# Gallium-doped crystals that contain nitrogen: change in volume per atom, distance to the site's neighbours and gap between filled and empty levels

The following values of change in volume per atom, distance to the site's neighbours and gap between filled and empty levels were calculated for 9 gallium-doped crystals that contain nitrogen with PBEsol, using VASP 6.6.1.

| crystal | crystal structure | defect | change in volume (%) | mean distance to neighbours (Å) | gap between filled and empty levels (eV) |
|---|---|---|---|---|---|
| Ge3Sn3N8 | Imm2 | Ga-doped, cell of 28 atoms | 0.5 | 2.02 | 0.00 |
| AlIn2N3 | P3m1 | Ga-doped, cell of 24 atoms | 0.6 | 2.04 | 0.22 |
| ZnSnN2 | R3m | Ga-doped, cell of 28 atoms | 0.3 | 1.97 | 0.00 |
| Sc3Al2N5 | R-3m | Ga-doped, cell of 40 atoms | 0.6 | 2.14 | 0.43 |
| GeN2 | Pa-3 | Ga-doped, cell of 24 atoms | 0.9 | 2.05 | 0.00 |
| Sc3AlInN5 | Cm | Ga-doped, cell of 30 atoms | -0.9 | 2.20 | 1.42 |
| Si3Ge3N8 | P3 | Ga-doped, cell of 28 atoms | 0.8 | 1.89 | 0.00 |
| Y3Sc3InN7 | R3m | Ga-doped, cell of 42 atoms | -0.5 | 2.29 | 0.44 |
| YSc2InN4 | Pmmm | Ga-doped, cell of 32 atoms | -1.6 | 2.22 | 0.59 |

For the 4 crystals that contain scandium, the mean gap between filled and empty levels is 0.72 eV. For the remaining crystals it is 0.04 eV. In most cases, a larger distance to the site's neighbours goes with a larger gap between filled and empty levels. Ga-doped Y3Sc3InN7 and Ga-doped Sc3AlInN5 run against this tendency: Ga-doped Y3Sc3InN7 has the larger distance to the site's neighbours (2.29 Å against 2.20 Å), yet its gap between filled and empty levels is smaller (0.44 eV against 1.42 eV).